# Results for point defects in crystals that contain germanium: defect formation energy and density of states near the Fermi level

The following table holds defect formation energy and density of states near the Fermi level of 7 point defects in crystals that contain germanium, as computed with r2SCAN in VASP 6.6.1.

| crystal | crystal structure | defect | defect formation energy (eV) | DOS within 0.4 eV of the Fermi level (states/eV per atom) |
|---|---|---|---|---|
| Ti6SiGe2 | P-62m | Ti-on-Ge antisite, cell of 54 atoms | 3.3 | 0.668 |
| Ti3WSi3Ge | Pm | Si vacancy (next to 4 Ge, 2 Si, 4 Ti and 2 W), cell of 31 atoms | 2.3 | 0.634 |
| Si3Ge2C | Imm2 | C vacancy, cell of 29 atoms | 1.3 | 0.131 |
| Si4GeC3 | Pm | Si vacancy (site 4 of 8), cell of 31 atoms | 0.9 | 0.118 |
| Si3Ge7C4 | R3m | Ge-on-Si antisite (next to 3 Ge and 1 Si), cell of 42 atoms | 0.2 | 0.140 |
| Cu3Ge | P6_3/mmc | Cu-on-Ge antisite, cell of 24 atoms | 0.0 | 0.278 |
| Ge5Sn | P3m1 | Sn-on-Ge antisite (site 2 of 5), cell of 24 atoms | −0.1 | 0.051 |

The table shows the density of states near the Fermi level mostly following the defect formation energy: higher defect formation energy, higher density of states near the Fermi level. Not every pair follows the pattern. For the C vacancy in Si3Ge2C and the Cu-on-Ge antisite in Cu3Ge, the defect formation energies are 1.3 eV and 0.0 eV, so the C vacancy in Si3Ge2C has the higher defect formation energy, yet the densities of states near the Fermi level are 0.131 states/eV per atom and 0.278 states/eV per atom, and the density of states near the Fermi level of the C vacancy in Si3Ge2C is the lower one. The Ti-on-Ge antisite in Ti6SiGe2 has the highest density of states near the Fermi level in the table, at 0.668 states/eV per atom, and the Sn-on-Ge antisite in Ge5Sn the lowest, at 0.051 states/eV per atom.